This table contains calculated gap between filled and empty levels and defect formation energy for 12 point defects in crystals that contain titanium. Method: r2SCAN. Code: unnamed code.

| crystal | crystal structure | defect | gap between filled and empty levels (eV) | defect formation energy (eV) |
|---|---|---|---|---|
| TiSi2O6 | C222 | O vacancy (next to 2 Si), cell of 35 atoms | 4.0 | 5.9 |
| Mg2TiGeO6 | R3 | Ge interstitial, cell of 41 atoms | 1.8 | 5.9 |
| TiZnO3 | R-3 | O vacancy, cell of 39 atoms | 1.5 | 5.4 |
| Ti2Pt2SiGe | R3m | Ge-on-Ti antisite (site 1 of 2), cell of 24 atoms | 0.5 | 2.7 |
| TiPtSn | half-Heusler | O interstitial, cell of 25 atoms | 0.4 | -0.5 |
| PbTiO3 | P4mm | O vacancy (next to 2 Ti), +2% biaxial strain in the (001) plane, cell of 39 atoms | 0.3 | 5.2 |
| TiFe4Si3 | P4/mmm | Si-on-Ti antisite, cell of 32 atoms | 0.1 | 1.2 |
| TiPtSi | Pnma | Ti-on-Pt antisite, cell of 24 atoms | 0.0 | 1.4 |
| TiPtGe | R3m | Pt-on-Ge antisite, −0.5% biaxial strain in the (111) plane, cell of 24 atoms | 0.0 | 2.3 |
| CaTiO3 | cubic perovskite | Ca vacancy, cell of 39 atoms | 0.0 | 8.9 |
| Ti3O | P-31c | B interstitial, cell of 49 atoms | 0.0 | -0.7 |
| Ti2ZnCdO6 | R3 | Zn vacancy, cell of 39 atoms | 0.0 | 6.4 |

The defect formation energy is highest for the Ca vacancy in CaTiO3 and lowest for the B interstitial in Ti3O, at 8.9 eV and -0.7 eV respectively. The data show no systematic dependence of defect formation energy on gap between filled and empty levels. Averaged over the 7 crystals that contain oxygen, the defect formation energy is 5.3 eV. The average over the others is 1.4 eV. Each defect is neutral, and its energy counts the exchanged atoms against the pure elements.